Notes on elastic constant C44, bulk modulus, longitudinal speed of sound and shear modulus in crystals that contain lithium

For each of 14 crystals that contain lithium, the elastic constant C44, bulk modulus, longitudinal speed of sound and shear modulus were calculated with PET-OMat-S+D3(BJ), using UPET, and are entered in the table.

| crystal | structure | C44 (GPa) | bulk modulus (GPa) | longitudinal speed of sound (km/s) | shear modulus (GPa) |
|---|---|---|---|---|---|
| LiInTe2 | R3m | 8 | 25.5 | 2.777 | 9 |
| K3LiCr2O8 | P-3m1 | 11 | 36.6 | 4.460 | 15 |
| LiGeBSe4 | I-4 | 26 | 35.7 | 3.618 | 16 |
| NaLi5Sb2 | P3m1 | 15 | 29.2 | 4.358 | 23 |
| Li2HCl | R-3m | 24 | 35.6 | 6.298 | 24 |
| CaLiSb | P4/nmm | 32 | 40.8 | 4.547 | 31 |
| Li2S | antifluorite | 38 | 46.8 | 7.328 | 36 |
| LiAl5S8 | F-43m | 67 | 84.1 | 7.262 | 44 |
| Li7VO6 | R3 | 79 | 106.1 | 8.241 | 60 |
| LiZnP | half-Heusler | 69 | 73.7 | 6.424 | 63 |
| Li2ZrWO6 | R3 | 83 | 122.6 | 6.183 | 77 |
| Li2ZrSeO6 | R3 | 101 | 140.4 | 7.462 | 89 |
| Li2ZrSO6 | R3 | 133 | 153.8 | 8.309 | 103 |
| LiGaC | half-Heusler | 109 | 118.6 | 7.628 | 127 |

Of all entries, Li2ZrSO6 shows the highest longitudinal speed of sound (8.309 km/s) and LiInTe2 the lowest (2.777 km/s). Where the elastic constant C44 is higher, the longitudinal speed of sound tends to be higher as well. Compare Li2ZrWO6 with Li2S: Li2ZrWO6 has the higher elastic constant C44 (83 GPa against 38 GPa) but the lower longitudinal speed of sound (6.183 km/s against 7.328 km/s). Taking only the 3 crystals that contain sulfur gives a mean longitudinal speed of sound of 7.633 km/s. All other entries give 5.636 km/s.